Computed work function, band gap and mean nearest-neighbour distance across films that contain cadmium

I run PBE calculations in GPAW 26.7.0 for 11 films that contain cadmium, and the table shows the resulting work function, band gap and mean nearest-neighbour distance.

| crystal | crystal structure | film | work function (eV) | band gap (eV) | mean nearest-neighbour distance (Å) |
|---|---|---|---|---|---|
| CdAu3(111) | Cu3Au type | 4.9 Å | 4.65 | 0.0 | 2.958 |
| CdCu2(110) | I4/mmm | 10.9 Å | 4.48 | 0.0 | 2.569 |
| Ca2CdPd(010) | Amm2 | 4.2 Å | 2.87 | 0.0 | 2.844 |
| Zn2Cd3(001) | – | 11 Å, Zn at the surface | 4.19 | 0.0 | 2.955 |
| Mg6CdAu(0001) | – | 10 Å, Au at the surface | 3.86 | 0.0 | 2.971 |
| CdO(110) | rock salt | 15.2 Å | 4.96 | 0.0 | 2.328 |
| Al6Cd2Ge(100) | – | 9 Å, Ge at the surface | 3.90 | 0.0 | 2.766 |
| LiCd(111) | Fd-3m | 7.8 Å | 2.98 | 0.0 | 2.769 |
| LiCdAg2(110) | Heusler | 4.7 Å | 3.79 | 0.0 | 2.863 |
| NaCdAu2Ge2(100) | Imm2 | 4.3 Å | 3.38 | 0.0 | 2.650 |
| In3Cd(0001) | P6_3/mmc | 10.8 Å | 3.82 | 0.0 | 3.292 |

CdO(110) has the smallest mean nearest-neighbour distance, 2.328 Å, and In3Cd(0001) the largest, 3.292 Å. Between the mean nearest-neighbour distance and the work function, this table shows no clear relation. Ca2CdPd(010) and LiCdAg2(110) have nearly the same mean nearest-neighbour distance, 2.844 Å and 2.863 Å, but their work function differs clearly: 2.87 eV against 3.79 eV.